Values of effective hole mass and Debye temperature for 12 crystals of three elements are given below. They were calculated with VASP 6.6.1 at the PBEsol level.

| crystal | structure | hole mass (mₑ) | elastic Debye temperature (K) |
|---|---|---|---|
| CsZnP | P-6m2 | 0.2 | 255 |
| SrIF | P6_3/mmc | 0.7 | 239 |
| MgZn5Te6 | Pmm2 | 0.2 | 214 |
| Mg2H3F | Imma | 1.1 | 663 |
| Si3GeO8 | R-3 | 1.5 | 1044 |
| Na3LiTe2 | Pn-3m | 0.6 | 198 |
| Al2GaP3 | P3m1 | 0.3 | 490 |
| Al2GaAs3 | I-4m2 | 0.2 | 362 |
| Rb4ICl3 | Pm-3m | 1.2 | 150 |
| RbLaSe2 | R-3m | 0.6 | 210 |
| CaMg7Ge4 | P-43m | 0.4 | 407 |
| Al4SbAs3 | R3m | 0.2 | 348 |

Splitting the table, the 3 crystals that contain aluminium average 0.2 mₑ in effective hole mass. The others average 0.7 mₑ. The Debye temperature does not follow the effective hole mass in any clear way in these data.